Crystals that contain niobium: density, elastic constant C11, shear modulus and formation energy

For 12 crystals that contain niobium, the density, elastic constant C11, shear modulus and formation energy were calculated at the PET-OMAD-S level using UPET. The results are collected in the following table.

| crystal | density (g/cm³) | C11 (GPa) | shear modulus (GPa) | formation energy (eV/atom) |
|---|---|---|---|---|
| TaNb2WGe4 (R3m) | 10.1 | 193.6 | 37.15 | 0.11 |
| Nb4W5 (P-3m1) | 14.5 | 322.4 | 75.48 | -0.04 |
| NbRuMo2 (F-43m) | 10.4 | 369.1 | 86.68 | -0.04 |
| Ti2NbAl10W3 (P4mm) | 6.9 | 175.1 | 55.84 | -0.21 |
| NbAgSi2 (P4/nmm) | 7.0 | 226.9 | 67.09 | -0.31 |
| NbWMo2Si8 (I-4m2) | 7.1 | 402.3 | 149.15 | -0.55 |
| Ti3NbGe2 (I4mm) | 6.6 | 170.9 | 54.27 | -0.63 |
| Ta5NbC6 (P-3m1) | 13.5 | 495.8 | 152.45 | -0.68 |
| TiTaNbC3 (I4mm) | 9.3 | 487.3 | 161.96 | -0.80 |
| TiNb2N3 (P-3m1) | 7.6 | 457.2 | 135.62 | -1.45 |
| Zr2Nb3N5 (R-3m) | 8.0 | 420.1 | 126.43 | -1.49 |
| Ti4NbN5 (R-3m) | 6.2 | 475.3 | 155.69 | -1.81 |

The elastic constant C11 is highest for Ta5NbC6 and lowest for Ti3NbGe2, at 495.8 GPa and 170.9 GPa respectively. The shear modulus and the elastic constant C11 tend to rise together: where the shear modulus is higher, the elastic constant C11 is usually higher too. An exception: Ti2NbAl10W3 has a higher shear modulus than TaNb2WGe4 (55.84 GPa and 37.15 GPa), but the elastic constant C11 of Ti2NbAl10W3, 175.1 GPa, is lower than that of TaNb2WGe4, 193.6 GPa. Averaged over the 3 crystals that contain nitrogen, the elastic constant C11 is 450.9 GPa, compared with 315.9 GPa for the remaining crystals.

Calculations of this kind do not show whether all of these crystals can be made. Some of them exist only on paper.